Below are 6 crystals of space group Cmme that contain oxygen with their lattice parameter b and lattice parameter a. The values come from PBE calculations run in the unnamed code.

\begin{tabular}{lrr}
\hline
crystal & b (Å) & a (Å) \\
\hline
InAgO & 8.450 & 6.412 \\
InAuO & 8.476 & 6.406 \\
CuAgO & 7.452 & 6.051 \\
InCuO & 8.346 & 6.020 \\
FeAuTeO & 5.669 & 5.582 \\
FeAuSO & 5.559 & 5.527 \\
\hline
\end{tabular}

InAgO has the largest lattice parameter a in the table, 6.412 Å. The smallest lattice parameter a belongs to FeAuSO, at 5.527 Å. The lattice parameter a mostly follows the lattice parameter b. A larger lattice parameter b usually comes with a larger lattice parameter a. InAuO and InAgO go against this. Although InAuO has the larger lattice parameter b of the two (8.476 Å and 8.450 Å), its lattice parameter a of 6.406 Å is smaller than the 6.412 Å of InAgO. The mean lattice parameter a is 6.279 Å for the 3 crystals that contain indium and 5.720 Å for all others. One element is exchanged down its group, and the lattice parameter a goes up at some steps and not at others: InCuO 6.020 Å, InAgO 6.412 Å, InAuO 6.406 Å.